**Crystals that contain fluorine and their calculated elastic constant C12, Poisson's ratio and band gap**

Listed below are elastic constant C12, Poisson's ratio and band gap for 6 crystals that contain fluorine. None of the values is measured, since all come from PBE+D3(BJ) calculations in VASP.

| crystal | C12 (GPa) | Poisson's ratio | band gap (eV) |
|---|---|---|---|
| TaF5 (I4/m) | 8 | 0.202 | 5.00 |
| BiF5 (I4/m) | 8 | 0.216 | 1.92 |
| MgF2 (R-3m) | 42 | 0.219 | 6.70 |
| KMgF3 (cubic perovskite) | 41 | 0.232 | 7.18 |
| MoAsF (R3m) | 44 | 0.266 | 1.07 |
| MgAgF3 (cubic perovskite) | 51 | 0.296 | 2.06 |

The data show a tendency for the elastic constant C12 and the Poisson's ratio to move together. A crystal with a higher elastic constant C12 mostly has a higher Poisson's ratio. The trend does not hold for MgF2 relative to KMgF3. The elastic constant C12 is higher for MgF2 (42 GPa) than for KMgF3 (41 GPa). The Poisson's ratio of MgF2 (0.219) is nonetheless lower than that of KMgF3 (0.232). The Poisson's ratio ranges from 0.202 for TaF5 to 0.296 for MgAgF3.